Crystals that contain nickel: calculated transverse speed of sound, bulk modulus, volume per atom and Poisson's ratio

Table 1 lists the transverse speed of sound, bulk modulus, volume per atom and Poisson's ratio of 11 crystals that contain nickel. I calculated all values with PET-OMat-S in UPET.

| crystal | structure | transverse speed of sound (km/s) | bulk modulus (GPa) | volume per atom (Å³) | Poisson's ratio |
|---|---|---|---|---|---|
| CoNiPd2Pt2 | P4mm | 2.302 | 182.09 | 14.010 | 0.3179 |
| ZrNiH2 | Cmmm | 2.705 | 142.67 | 8.950 | 0.3387 |
| CoNiW2 | Pmmm | 2.529 | 253.14 | 13.268 | 0.3300 |
| Fe2Co3Ni2Pt | Pmmm | 2.919 | 180.02 | 11.698 | 0.2840 |
| ZrMnNi2 | Amm2 | 2.249 | 126.44 | 14.678 | 0.3644 |
| NiRuSi2 | P2_1 | 3.559 | 211.33 | 12.254 | 0.3087 |
| Al3Ni2Ru | P4/mmm | 3.701 | 166.74 | 12.599 | 0.2710 |
| Co2NiCu4Pt | P4mm | 2.546 | 167.95 | 12.033 | 0.3171 |
| CoNiCuMo | I-4m2 | 2.741 | 213.22 | 12.031 | 0.3485 |
| Fe2Ni2PdPt3 | Pmm2 | 2.431 | 139.53 | 13.638 | 0.2522 |
| ZnNi2Pb | Heusler | 1.216 | 110.70 | 14.850 | 0.4306 |

Of the crystals in the table, ZnNi2Pb has the largest volume per atom, 14.850 Å³, and ZrNiH2 has the smallest, 8.950 Å³. On the whole, the transverse speed of sound falls as the volume per atom rises: where the volume per atom is larger, the transverse speed of sound is mostly lower. This does not hold for Al3Ni2Ru and ZrNiH2. Although Al3Ni2Ru has the larger volume per atom (12.599 Å³ against 8.950 Å³), its transverse speed of sound (3.701 km/s) is higher than that of ZrNiH2 (2.705 km/s). A further exception is found for NiRuSi2 and CoNiCuMo: NiRuSi2 has the larger volume per atom (12.254 Å³ against 12.031 Å³), yet its transverse speed of sound of 3.559 km/s is higher than the 2.741 km/s of CoNiCuMo.